## Computed volume per atom and elastic constant C13 of crystals of two elements

The table lists 7 crystals of two elements. For each one it gives the volume per atom and elastic constant C13. All values were calculated with PET-OMat-S in UPET 0.3.1.

| crystal | volume per atom (Å³) | C13 (GPa) |
|---|---|---|
| Mn3Fe2 (I4/mmm) | 11.108 | 160.83 |
| W3Mo4 (R3m) | 16.419 | 196.86 |
| SiSn4 (R-3m) | 33.206 | 19.52 |
| AuSn (NiAs type) | 23.863 | 50.04 |
| HfCu3 (P6_3/mmc) | 14.560 | 101.90 |
| GeSn (P3m1) | 30.191 | 20.68 |
| Al3Rh (P-6m2) | 15.537 | 61.98 |

- Crystals with a higher elastic constant C13 mostly have a smaller volume per atom. The rule is not strict, though.
- Not every crystal fits. W3Mo4 has a higher elastic constant C13 than HfCu3, 196.86 GPa against 101.90 GPa. Yet its volume per atom is larger, 16.419 Å³ against 14.560 Å³.
- The 3 crystals that contain tin have a mean volume per atom of 29.087 Å³. The others average 14.406 Å³.
- SiSn4 has the largest volume per atom in the table, at 33.206 Å³. Mn3Fe2 has the smallest, at 11.108 Å³.